## A computational survey of maximum zone-centre phonon frequency without LO shift and volume per atom in crystals that contain gallium

Using PBEsol+D3(BJ) within SIESTA, we calculated the maximum zone-centre phonon frequency without LO shift and volume per atom of 9 crystals that contain gallium. The results are collected in the table. The mean atomic mass is not a computed quantity but follows directly from the chemical formula.

```
crystal       structure  max. phonon at Γ, no LO shift (cm⁻¹)  mean atomic mass (u)  volume per atom (Å³)
GaN         zinc blende                                   555                 41.87                11.312
GaN            wurtzite                                   694                 41.87                11.316
GaInN2             P3m1                                   665                 53.14                13.371
Ga3AsPN            Imm2                                   465                 54.85                17.456
GaBSbP              R3m                                   714                 58.32                18.821
GaCuSe2           I-42d                                   258                 72.80                21.490
GaSe           P6_3/mmc                                   319                 74.35                23.795
Al2GaSb2As         P3m1                                   367                 73.69                26.457
GaInSb2            P3m1                                   218                107.02                31.004
```

Crystals with a larger volume per atom tend to have a higher mean atomic mass. One departure from the trend concerns Al2GaSb2As and GaSe: the volume per atom of Al2GaSb2As is larger (26.457 Å³ versus 23.795 Å³), yet its mean atomic mass (73.69 u) is lower than that of GaSe (74.35 u). The mean volume per atom is 13.364 Å³ for the 4 crystals that contain nitrogen and 24.313 Å³ for all others. Among the crystals considered, GaInSb2 has the largest volume per atom (31.004 Å³), while GaN (zinc blende) has the smallest (11.312 Å³).